## Band gaps in a set of crystals of space group I-42d

For 17 crystals of space group I-42d we calculated the band gaps with PBE, using VASP 6.6.1, and the results are collected in the following table. Unlike the other columns, the mean atomic mass is not calculated here but taken from the formula.

| crystal | band gap (eV) | mean atomic mass (u) |
|---|---|---|
| PbO | 1.77 | 112 |
| GeSe2 | 1.63 | 77 |
| CdSiP2 | 1.42 | 51 |
| GaN | 1.32 | 42 |
| SnSe2 | 1.30 | 92 |
| ZnGeP2 | 1.15 | 50 |
| Ga2PN | 1.13 | 46 |
| PbO2 | 0.86 | 80 |
| ZnSnP2 | 0.69 | 62 |
| Si3Ge | 0.59 | 39 |
| GaInN2 | 0.32 | 53 |
| MgAs2C | 0.03 | 47 |
| Bi2Te | 0.00 | 182 |
| GaCuSe2 | 0.00 | 73 |
| PbTe2 | 0.00 | 154 |
| BP2 | 0.00 | 24 |
| BeS2 | 0.00 | 24 |

In this table the band gap and the mean atomic mass are not related in any clear way.